Overview of electron affinity and band gap for single layers

The table below lists the electron affinity and band gap of 10 single layers, all calculated with PBEsol in CP2K 2026.2. All geometries were relaxed with PBE+D3(BJ) beforehand.

| crystal | electron affinity (eV) | band gap (eV) |
|---|---|---|
| ZrPtTe2Se2 | 4.37 | 0.183 |
| PtSe2 | 4.29 | 1.327 |
| PtSnS4 | 4.99 | 1.253 |
| TaVO5 | 6.70 | 1.927 |
| TiBrN | 5.81 | 0.556 |
| ZrHfSe4 | 5.16 | 0.333 |
| WMoSe4 | 3.67 | 1.515 |
| HfS2 | 5.32 | 1.188 |
| MoS2 | 4.18 | 1.810 |
| PtS2 | 4.37 | 1.810 |

In terms of band gap, ZrPtTe2Se2 sits at the low end with 0.183 eV and TaVO5 at the high end with 1.927 eV. Sorting by electron affinity does not bring the band gap into any recognisable order.